# Crystals of space group I4/mmm that contain oxygen: density of states near the Fermi level and maximum atomic spin moment

We used CP2K 2026.2 with PBE to calculate the density of states near the Fermi level and maximum atomic spin moment of 10 crystals of space group I4/mmm that contain oxygen. The table shows what came out.

\begin{tabular}{lrr}
\hline
crystal & DOS within 0.2 eV of the Fermi level (states/eV per atom) & max. spin moment of an atom (μB) \\
\hline
Na2Ti2Sb2O & 0.5 & 0.26 \\
Sr2IrS2O2 & 0.5 & 0.60 \\
Sr2RhO4 & 0.4 & 0.67 \\
La2NiO4 & 0.4 & 0.92 \\
Sr2VO4 & 0.3 & 0.99 \\
Ba2RuO4 & 0.5 & 1.13 \\
CrHg2O4 & 0.3 & 1.32 \\
SrCaFe2O4 & 0.4 & 3.03 \\
Sr2Fe2S2OF2 & 0.3 & 3.56 \\
Mn2Bi2Se2O3 & 0.3 & 4.28 \\
\hline
\end{tabular}

- The largest maximum atomic spin moment we found belongs to Mn2Bi2Se2O3, at 4.28 μB. The smallest belongs to Na2Ti2Sb2O, at 0.26 μB.
- When we compare the density of states near the Fermi level with the maximum atomic spin moment, we see that a higher density of states near the Fermi level usually comes with a smaller maximum atomic spin moment.
- Ba2RuO4 and Sr2RhO4 depart from this pattern. The density of states near the Fermi level is higher for Ba2RuO4 (0.5 states/eV per atom) than for Sr2RhO4 (0.4 states/eV per atom), yet the maximum atomic spin moment of Ba2RuO4, at 1.13 μB, is larger than the 0.67 μB found for Sr2RhO4.
- Likewise, for SrCaFe2O4 and Sr2VO4 the density of states near the Fermi level is higher for SrCaFe2O4 (0.4 states/eV per atom against 0.3 states/eV per atom), but the maximum atomic spin moment does not go along with it: 3.03 μB for SrCaFe2O4 is larger than 0.99 μB for Sr2VO4.